This table covers 8 crystals of space group F222. Its columns hold the formation energy, lattice parameter a and density of states near the Fermi level, which we obtain from LDA calculations in VASP.

| crystal | formation energy (eV/atom) | a (Å) | DOS within 0.2 eV of the Fermi level (states/eV per atom) |
|---|---|---|---|
| TiTaSi4 | −0.62 | 4.756 | 0.25 |
| HfWSi4 | −0.46 | 4.761 | 0.29 |
| TaNiSi2Ge2 | −0.04 | 4.640 | 0.59 |
| TiTaSi2Ge2 | −0.49 | 4.831 | 0.27 |
| ZrTaSi4 | −0.60 | 4.909 | 0.21 |
| TiWSi4 | −0.53 | 4.630 | 0.33 |
| HfTaSi4 | −0.58 | 4.880 | 0.22 |
| TiVSi4 | −0.61 | 4.628 | 0.32 |

- On the whole, the crystals with the higher density of states near the Fermi level have the smaller lattice parameter a.
- The tendency fails for TaNiSi2Ge2 against TiVSi4: the density of states near the Fermi level of TaNiSi2Ge2 is higher (0.59 states/eV per atom versus 0.32 states/eV per atom), and still its lattice parameter a is larger (4.640 Å versus 4.628 Å).
- Down the group, the lattice parameter a does not move monotonically: TiTaSi4 4.756 Å, ZrTaSi4 4.909 Å, HfTaSi4 4.880 Å.
- The 5 crystals that contain tantalum have a mean lattice parameter a of 4.803 Å, while the others average 4.673 Å.